## Bulk modulus, longitudinal speed of sound and Poisson's ratio of crystals that contain caesium

I ran MACE-MPA-0 calculations in MACE for 12 crystals that contain caesium and collected their bulk modulus, longitudinal speed of sound and Poisson's ratio in the table below.

| crystal | structure | bulk modulus (GPa) | longitudinal speed of sound (km/s) | Poisson's ratio |
|---|---|---|---|---|
| CsNaI2 | P-3m1 | 10.9 | 2.20 | 0.296 |
| Cs3CuO | P6_3/mmc | 11.5 | 2.23 | 0.266 |
| CsRbCa2Y2Te6 | C2/m | 15.8 | 2.50 | 0.285 |
| Cs2K3NaTeO2 | P-4m2 | 17.3 | 3.08 | 0.309 |
| Cs3CuGe4 | Pmmn | 17.7 | 2.59 | 0.299 |
| CsRb5Br2O2 | I4/mmm | 19.1 | 3.08 | 0.259 |
| Cs4Si2As3P | Cm | 23.0 | 2.92 | 0.337 |
| Cs2SiAsP | Ima2 | 23.2 | 2.85 | 0.378 |
| Cs2Y2Hg2Se5S | Amm2 | 23.9 | 2.81 | 0.250 |
| Cs2TlMoF6 | Fm-3m | 25.6 | 2.71 | 0.355 |
| Cs2Na2SiO4 | P-1 | 31.2 | 3.37 | 0.364 |
| Cs4NaLi3Si2O8 | P1 | 34.2 | 3.71 | 0.302 |

I see a tendency for the bulk modulus to follow the longitudinal speed of sound: where the longitudinal speed of sound is higher, the bulk modulus is mostly higher too. I find that Cs2K3NaTeO2 and Cs2TlMoF6 break the tendency. Cs2K3NaTeO2 has the higher longitudinal speed of sound (3.08 km/s to 2.71 km/s), while its bulk modulus, 17.3 GPa, is lower than that of Cs2TlMoF6, 25.6 GPa. Mean bulk modulus: 27.9 GPa for the 4 crystals that contain silicon, 17.7 GPa for the others.